All values of lattice parameter a and formation energy in the table refer to 6 crystals with the rock-salt structure that contain carbon and were computed with VASP at the rSCAN level.

```json
[
  {"crystal": "HfC", "a (Å)": 4.627, "formation energy (eV/atom)": -1.19},
  {"crystal": "TiC", "a (Å)": 4.322, "formation energy (eV/atom)": -1.03},
  {"crystal": "VC", "a (Å)": 4.143, "formation energy (eV/atom)": -0.59},
  {"crystal": "NbC", "a (Å)": 4.500, "formation energy (eV/atom)": -0.61},
  {"crystal": "TaC", "a (Å)": 4.461, "formation energy (eV/atom)": -0.74},
  {"crystal": "ZrC", "a (Å)": 4.704, "formation energy (eV/atom)": -1.07}
]
```

Among the crystals in the table, VC has the highest formation energy (-0.59 eV/atom), whereas HfC has the lowest (-1.19 eV/atom). A smaller lattice parameter a is mostly found in crystals whose formation energy is higher. This trend does not hold for every pair, however. Of NbC and TiC, NbC has the higher formation energy (-0.61 eV/atom against -1.03 eV/atom), yet its lattice parameter a (4.500 Å) is larger than that of TiC (4.322 Å). The series TiC -1.03 eV/atom, ZrC -1.07 eV/atom, HfC -1.19 eV/atom shows a formation energy that decreases with every step down the group of the changing element.